# Calculated formation energy and maximum atomic spin moment of crystals of space group C2/m

Calculated formation energy and maximum atomic spin moment are tabulated for 11 crystals of space group C2/m. Calculations were done with PBE in GPAW. Mean atomic masses are taken from the formulas, not from the calculations.

| crystal | mean atomic mass (u) | formation energy (eV/atom) | max. spin moment of an atom (μB) |
|---|---|---|---|
| FeCo2Pt3 | 126.49 | −0.1325 | 3.00 |
| Co2TeO | 65.37 | 0.0107 | 1.86 |
| MnFe2Co2 | 56.90 | 0.0291 | 2.70 |
| MnFe2Co | 56.39 | 0.0486 | 2.47 |
| Fe7Ni | 56.20 | 0.0056 | 2.53 |
| MnFe3 | 55.62 | 0.0486 | 1.78 |
| TiV2WO8 | 38.47 | −2.3877 | 1.47 |
| Ni2PbAs2H2O10 | 37.44 | −1.0110 | 0.80 |
| Mn4ZnO8 | 31.78 | −1.5308 | 3.76 |
| MnGa2FeF10 | 31.44 | −2.3420 | 4.48 |
| MnAl2FeF10 | 25.34 | −2.8739 | 4.49 |

The 4 crystals that contain cobalt have a mean formation energy of −0.0110 eV/atom, the others a mean of −1.4416 eV/atom. A tendency is seen: as the mean atomic mass rises, the formation energy mostly rises with it. Against this trend, the formation energy of FeCo2Pt3 (−0.1325 eV/atom) is lower than that of MnFe3 (0.0486 eV/atom), even though the mean atomic mass of FeCo2Pt3 (126.49 u) is higher than that of MnFe3 (55.62 u).